Table of minimum direct gap, ionisation energy and electron affinity, calculated with r2SCAN in VASP 6.6.1, covering 10 films with (001) faces that contain oxygen. Structures were relaxed beforehand with PBE.

| crystal | crystal structure | film | minimum direct gap (eV) | ionisation energy (eV) | electron affinity (eV) |
|---|---|---|---|---|---|
| MgO(001) | rock salt | 8.5 Å | 4.158 | 5.490 | 1.332 |
| MgHf2O5(001) | Cmcm | 10.5 Å | 4.386 | 5.690 | 1.539 |
| LaNbO4(001) | I4_1/a | 8.8 Å | 4.372 | 7.194 | 2.915 |
| YNbO4(001) | P2/c | 10.6 Å | 3.901 | 7.499 | 3.692 |
| HfGeO4(001) | I4_1/a | 10.6 Å | 4.300 | 7.933 | 3.852 |
| Si5Se2O8(001) | – | 9 Å, Se at the surface | 2.882 | 6.765 | 3.933 |
| Ag2CO3(001) | P2_1/m | 5.0 Å | 2.129 | 6.013 | 4.205 |
| Ge3SeO5(001) | – | 11 Å, Se at the surface | 1.646 | 6.627 | 5.009 |
| Ge5Se2O8(001) | – | 9 Å, Se at the surface | 1.585 | 6.628 | 5.066 |
| GeO2(001) | – | 9 Å, O at the surface | 2.389 | 8.450 | 6.061 |

Range of electron affinity: from 1.332 eV for MgO(001) up to 6.061 eV for GeO2(001). Most crystals with a larger electron affinity have a smaller minimum direct gap, but the trend is not strict. Compare LaNbO4(001) with MgO(001): LaNbO4(001) has the larger electron affinity (2.915 eV against 1.332 eV) but the larger minimum direct gap (4.372 eV against 4.158 eV). A further case: electron affinity is 6.061 eV for GeO2(001) and 5.009 eV for Ge3SeO5(001), so GeO2(001) has the larger electron affinity. Even so, the minimum direct gap of GeO2(001) (2.389 eV) is larger than that of Ge3SeO5(001) (1.646 eV). Split by whether they contain germanium: 4 crystals do, with a mean electron affinity of 4.997 eV, and the rest average 2.936 eV.